Calculated density of states near the Fermi level and formation energy for crystals that contain nickel

Table lists 9 crystals that contain nickel with density of states near the Fermi level and formation energy, calculated with PBEsol in GPAW.

| crystal | structure | DOS within 0.2 eV of the Fermi level (states/eV per atom) | formation energy (eV/atom) |
|---|---|---|---|
| Ni2PdPtSi4 | Pm | 0.2 | -0.62 |
| AlNiCu | Imm2 | 0.5 | -0.35 |
| NiPd2Sn | Pmmn | 0.5 | -0.39 |
| VNi2PtSi4 | Pm | 0.5 | -0.36 |
| Ti2Ta2Al5Ni | P4mm | 0.6 | -0.39 |
| Mn5Ni2Pt3 | P4/mmm | 0.7 | -0.09 |
| MnNiPtRu | Pmmm | 1.1 | -0.05 |
| Co2Ni2Pt3Ru | P4mm | 1.2 | -0.02 |
| Co3Ni2Ru | Pmmm | 1.3 | 0.09 |

Range of formation energy: from -0.62 eV/atom for Ni2PdPtSi4 to 0.09 eV/atom for Co3Ni2Ru. Where the density of states near the Fermi level is higher, the formation energy is mostly higher too. Ti2Ta2Al5Ni vs AlNiCu: the density of states near the Fermi level of Ti2Ta2Al5Ni is higher (0.6 states/eV per atom vs 0.5 states/eV per atom), its formation energy lower (-0.39 eV/atom vs -0.35 eV/atom). Contrary to the trend. Mean formation energy: 0.01 eV/atom for the 3 crystals that contain ruthenium, -0.37 eV/atom for the others.